**Crystals of three elements compared by mean nearest-neighbour distance, maximum atomic spin moment and density**

We calculated the mean nearest-neighbour distance, maximum atomic spin moment and density of 7 crystals of three elements with PBEsol in VASP 6.6.1, and the table summarizes the results. No calculation was needed for the mean atomic mass, since it follows from the formula.

```
crystal	mean nearest-neighbour distance (Å)	mean atomic mass (u)	max. spin moment of an atom (μB)	density (g/cm³)
Mn3Te2Se (Imm2)	2.5756	83.2	4.275	4.890
Li2FeO3 (C2/m)	1.9217	19.6	1.681	4.091
Co5RhW2 (Amm2)	2.4887	95.7	0.444	13.624
Y6CoBr10 (P-1)	2.7390	81.8	0.130	4.531
CaV4O8 (R-3m)	1.9790	28.6	0.962	3.967
Co3Ni3Cu2 (P-4m2)	2.4596	60.0	1.672	9.372
CeAlSn (I4_1md)	2.8213	95.3	0.852	6.368
```

Looking at the mean nearest-neighbour distance column, the largest value is 2.8213 Å for CeAlSn and the smallest is 1.9217 Å for Li2FeO3. The mean atomic mass and the mean nearest-neighbour distance tend to go together in this table: a higher mean atomic mass usually comes with a larger mean nearest-neighbour distance. Compare Co5RhW2 with Y6CoBr10. Although Co5RhW2 has the higher mean atomic mass (95.7 u versus 81.8 u), its mean nearest-neighbour distance of 2.4887 Å is smaller than the 2.7390 Å of Y6CoBr10.